# Calculated static permittivity and Young's modulus of crystals that contain germanium

The table below lists the static permittivity and Young's modulus of 6 crystals that contain germanium, as calculated with r2SCAN in the unnamed code.

```
crystal,static relative permittivity,Young's modulus (GPa)
Ge3SnSe8 (C2),9.4,28.4
SiGeO4 (C222_1),4.6,62.7
ScGaSiGeO7 (P1),10.8,169.9
Ge2SnN4 (I-42d),14.3,207.2
Ge3N4 (I-43d),11.1,284.5
Si3GeO8 (C2/m),11.3,496.5
```

When the crystals are compared in pairs, the one with the higher Young's modulus usually also has the higher static permittivity. Compare SiGeO4 and Ge3SnSe8: the Young's modulus is higher for SiGeO4 (62.7 GPa against 28.4 GPa), whereas the static permittivity of SiGeO4 is lower (4.6 against 9.4). This does not follow the tendency.